Here is a table of 7 point defects in crystals that contain carbon with their outward shift of the neighbours, defect formation energy, gap between filled and empty levels and maximum shift of a host atom, all calculated with PBEsol in GPAW.

```
crystal  crystal structure                                                                       defect  mean outward shift of neighbours (Å)  defect formation energy (eV)  gap between filled and empty levels (eV)  max. shift of a host atom (Å)
Si6Ge5C                 Cm                                   Si vacancy (site 3 of 4), cell of 35 atoms                                -0.384                         1.583                                     0.000                           0.46
Si5SnC6               P3m1                                   Si vacancy (site 2 of 5), cell of 47 atoms                                 0.260                         7.211                                     0.000                           0.31
Na2PdC2              P-3m1  Pd-on-Na antisite, −2% biaxial strain in the (0001) plane, cell of 30 atoms                                -0.332                         2.163                                     0.000                           0.35
SiSnC2                P3m1                          C vacancy (next to 1 Si and 3 Sn), cell of 35 atoms                                -0.102                         1.025                                     0.000                           0.16
Ga4C3                 R-3m                                    C vacancy (6-fold site), cell of 27 atoms                                -0.046                         0.202                                     0.000                           0.06
Si5GeC6               P3m1                                    C vacancy (site 4 of 6), cell of 47 atoms                                 0.004                         3.896                                     0.040                           0.13
SiC                 P6_3mc                             Si-on-C antisite (site 1 of 2), cell of 32 atoms                                 0.224                         5.200                                     0.402                           0.29
```

- The defect formation energy is highest for the Si vacancy in Si5SnC6, with 7.211 eV, and lowest for the C vacancy in Ga4C3, with 0.202 eV.
- In most cases, a crystal whose outward shift of the neighbours is larger also has a defect formation energy that is higher.
- The trend does not hold everywhere. The C vacancy in Ga4C3 has a larger outward shift of the neighbours than the Si vacancy in Si6Ge5C (-0.046 Å vs. -0.384 Å), and still its defect formation energy (0.202 eV) is lower than that of the Si vacancy in Si6Ge5C (1.583 eV).

All defects here are neutral. Their energies refer to atoms exchanged with the pure elements.